### Band gaps computed for crystals of space group P4/mmm that contain chlorine

What follows is a table of band gaps for 8 crystals of space group P4/mmm that contain chlorine, computed with PBE in FLEUR MaX-R8.1. The crystal structures themselves had been relaxed beforehand with a different method, r2SCAN. The mean atomic mass column did not need any calculation, since it comes straight from the chemical formula.

| crystal | band gap (eV) | mean atomic mass (u) |
|---|---|---|
| NaLiCl2 | 5.6 | 25 |
| Li2BrCl | 5.6 | 32 |
| KNaCl2 | 4.8 | 33 |
| SrCaPCl | 0.2 | 49 |
| NaAgCl2 | 1.3 | 50 |
| NaAuCl2 | 0.0 | 73 |
| CsSnIBrCl | 0.3 | 99 |
| CsSnI2Cl | 0.4 | 108 |

The mean atomic mass and the band gap mostly move in opposite directions here, with a higher mean atomic mass usually meaning a smaller band gap. An example that does not fit is CsSnI2Cl, whose mean atomic mass of 108 u is higher than the 49 u of SrCaPCl, while its band gap, at 0.4 eV, is larger than the 0.2 eV of SrCaPCl.